**Computed effective hole mass and band gap for crystals of four elements**

This table gives calculated values, not measured ones: the effective hole mass and band gap of 6 crystals of four elements, obtained with MS2 in VASP. Before these calculations, we relax all crystal structures with PBE.

| crystal | hole mass (mₑ) | band gap (eV) |
|---|---|---|
| ZnHgSiS4 (I-4) | 0.8 | 2.045 |
| Tl2CdSnTe4 (I-42m) | 0.4 | 0.578 |
| Cs4HfSnI12 (R-3m) | 1.1 | 0.975 |
| MgZn2CdO4 (Amm2) | 0.5 | 0.762 |
| Pb5Te2SeS2 (I4mm) | 0.3 | 0.691 |
| LaAl2BiO6 (I-42m) | 1.3 | 2.572 |

Where the band gap is larger, the effective hole mass is mostly larger too. The tendency does not hold between ZnHgSiS4 and Cs4HfSnI12: the band gap is 2.045 eV for ZnHgSiS4 and 0.975 eV for Cs4HfSnI12, but the effective hole mass is 0.8 mₑ for ZnHgSiS4 and 1.1 mₑ for Cs4HfSnI12, so ZnHgSiS4 has the smaller effective hole mass.

Some of the crystals here exist only on paper, and calculations like these do not tell which of them can be made.